The table lists the calculated density and volume per atom of 10 crystals of the CsCl type, obtained with HSE06 in VASP. Unlike the other columns, the mean atomic mass follows directly from the formula.

\begin{tabular}{lrrr}
\hline
crystal & density (g/cm³) & volume per atom (Å³) & mean atomic mass (u) \\
\hline
TiSe & 6.53 & 16.14 & 63 \\
TiAl & 3.90 & 15.92 & 37 \\
SnO & 7.55 & 14.82 & 67 \\
HfN & 14.84 & 10.77 & 96 \\
CsI & 4.33 & 49.87 & 130 \\
PbSe & 8.95 & 26.55 & 143 \\
RbAu & 6.23 & 37.62 & 141 \\
CsAu & 6.46 & 42.41 & 165 \\
ZnO & 7.26 & 9.31 & 41 \\
SnTe & 7.06 & 28.95 & 123 \\
\hline
\end{tabular}

- CsI has the largest volume per atom in the table (49.87 Å³), and ZnO has the smallest volume per atom (9.31 Å³).
- As a tendency, a higher mean atomic mass is found together with a larger volume per atom.
- One exception is TiSe, whose volume per atom (16.14 Å³) is larger than that of HfN (10.77 Å³) while its mean atomic mass (63 u) is lower than that of HfN (96 u).